We consider here 10 crystals of space group P2_1/m, whose band gaps were computed with r2SCAN in VASP and are listed in the table that follows. Structural relaxation had been carried out in advance with PBEsol. The mean atomic mass is not a result of the calculations but follows directly from the chemical formula.

```
crystal    mean atomic mass (u)  band gap (eV)
ZrTiS4                     44.6            0.8
Al4CuRu                    45.4            0.0
Co2NiIr                    92.2            0.0
MgSnO2                     43.8            2.0
ZrTiO4                     33.8            3.3
YInN2                      57.9            1.2
FeCo2Pd                    70.0            0.0
ZrTiSe4                    75.8            0.5
K2SiSnCO7                  29.1            4.0
AlCo2Ni                    50.9            0.0
```

In the series ZrTiO4 3.3 eV, ZrTiS4 0.8 eV, ZrTiSe4 0.5 eV, only one element changes, moving down a group of the periodic table, and the band gap falls at each step. In most cases, the crystal with the larger band gap of a given pair is the one with the lower mean atomic mass. Compare ZrTiSe4 with Al4CuRu: the band gap is larger for ZrTiSe4 (0.5 eV, against 0.0 eV), whereas the mean atomic mass is higher (75.8 u, against 45.4 u).